This memo reports surface energy and mean nearest-neighbour distance for 15 films with (110) faces that contain titanium. All values come from SevenNet-l3i5 calculations in SevenNet 0.13.0.

<table>
<tr><th>crystal</th><th>crystal structure</th><th>film</th><th>surface energy (J/m²)</th><th>mean nearest-neighbour distance (Å)</th></tr>
<tr><td>TiO2(110)</td><td>C2/m</td><td>3.6 Å</td><td>0.5</td><td>1.8265</td></tr>
<tr><td>TiC(110)</td><td>zinc blende</td><td>8.4 Å</td><td>1.8</td><td>1.9980</td></tr>
<tr><td>TiNbC2(110)</td><td>P4/mmm</td><td>6.6 Å</td><td>1.9</td><td>2.1610</td></tr>
<tr><td>TiAlNi2(110)</td><td>Heusler</td><td>8.2 Å</td><td>1.6</td><td>2.4525</td></tr>
<tr><td>TiSiGe(110)</td><td>F222</td><td>6.4 Å</td><td>1.5</td><td>2.4710</td></tr>
<tr><td>TiCoBi(110)</td><td>half-Heusler</td><td>6.3 Å</td><td>1.3</td><td>2.5043</td></tr>
<tr><td>TiW6(110)</td><td>C2/m</td><td>8.6 Å</td><td>4.0</td><td>2.5073</td></tr>
<tr><td>TiAlNiRu(110)</td><td>P4mm</td><td>10.7 Å</td><td>1.6</td><td>2.5213</td></tr>
<tr><td>Ti2Co(110)</td><td>I4/mmm</td><td>10.4 Å</td><td>1.6</td><td>2.5245</td></tr>
<tr><td>TiCo2Sn(110)</td><td>Heusler</td><td>8.5 Å</td><td>1.3</td><td>2.5332</td></tr>
<tr><td>TiAlCu2(110)</td><td>Heusler</td><td>8.4 Å</td><td>1.6</td><td>2.5613</td></tr>
<tr><td>TiNbRu2(110)</td><td>Heusler</td><td>6.6 Å</td><td>1.6</td><td>2.6165</td></tr>
<tr><td>Ti2AlCu(110)</td><td>Pmmm</td><td>4.6 Å</td><td>1.3</td><td>2.6195</td></tr>
<tr><td>Ti(110)</td><td>fcc</td><td>8.6 Å</td><td>1.3</td><td>2.7573</td></tr>
<tr><td>TiAl(110)</td><td>P4/mmm</td><td>8.0 Å</td><td>1.5</td><td>2.8115</td></tr>
</table>

We see no clear trend linking the mean nearest-neighbour distance to the surface energy in these data. At 2.8115 Å, the mean nearest-neighbour distance of TiAl(110) is the largest in the set. TiO2(110) has the smallest, 1.8265 Å. TiCoBi(110) and TiW6(110) share almost the same mean nearest-neighbour distance (2.5043 Å, 2.5073 Å) and still differ clearly in surface energy (1.3 J/m², 4.0 J/m²).